## Calculated formation energy, density and volume per atom for crystals that contain selenium

Listed here are 9 crystals that contain selenium with their formation energy, density and volume per atom. These are calculated values, obtained with MACE-MPA-0 in MACE 0.3.16, not measurements. The mean atomic mass listed here follows from the formula alone and is not an output of the calculations.

```
crystal             formation energy (eV/atom)  density (g/cm³)  volume per atom (Å³)  mean atomic mass (u)
VSe (NiAs type)                        −0.4920             6.02                  17.9                  65.0
Mg3PbTe2Se2 (Cm)                       −0.8640             4.41                  32.7                  86.7
La2MoSbSe2 (P-4m2)                     −1.0194             6.78                  26.7                 108.9
CaSe4S (Cmcm)                          −0.4778             3.49                  30.8                  64.7
Na2Li2SeO (R3m)                        −1.1829             2.46                  17.4                  25.8
ZrSe2 (Pca2_1)                         −1.1692             5.89                  23.4                  83.1
Na2SeO4 (Cmcm)                         −1.4907             3.05                  14.7                  27.0
MnCoSeS (P-6m2)                        −0.2899             5.87                  15.9                  56.2
Mg5Se2S3 (R3m)                         −1.3446             2.51                  24.9                  37.6
```

Broadly, the mean atomic mass follows the volume per atom: a larger volume per atom mostly goes with a higher mean atomic mass. CaSe4S and ZrSe2 show an exception. The volume per atom is larger for CaSe4S (30.8 Å³, against 23.4 Å³ for ZrSe2), yet the mean atomic mass of CaSe4S is lower: 64.7 u against 83.1 u. The largest volume per atom in the table belongs to Mg3PbTe2Se2 (32.7 Å³). The smallest volume per atom belongs to Na2SeO4 (14.7 Å³).

Not all crystals in this list are known to be makeable, and calculations like these cannot settle that. Some exist only on paper.